# Data for manganese-doped crystals: density of states near the Fermi level and maximum atomic spin moment

For each of 7 manganese-doped crystals, the table gives the density of states near the Fermi level and maximum atomic spin moment as calculated with PBEsol in SIESTA.

| crystal | crystal structure | defect | DOS within 0.4 eV of the Fermi level (states/eV per atom) | max. spin moment of an atom (μB) |
|---|---|---|---|---|
| Mo2C | P-31m | Mn-doped, cell of 27 atoms | 0.65 | 2.1 |
| In2Pt | antifluorite | Mn-doped, cell of 24 atoms | 0.43 | 3.3 |
| SrCu2Sb2 | Cmme | Mn-doped, cell of 30 atoms | 0.25 | 3.5 |
| Li6ZnCd | R-3m | Mn-doped, cell of 32 atoms | 0.46 | 3.9 |
| TlNi2S2 | I4/mmm | Mn-doped, cell of 25 atoms | 0.87 | 1.8 |
| TlW6O18 | P6mm | Mn-doped, cell of 25 atoms | 0.13 | 1.6 |
| WGe2 | I4/mmm | Mn-doped, cell of 27 atoms | 0.31 | 1.5 |

Sorting by density of states near the Fermi level does not bring the values of maximum atomic spin moment into any recognizable order. The maximum atomic spin moment ranges from 1.5 μB for Mn-doped WGe2 to 3.9 μB for Mn-doped Li6ZnCd.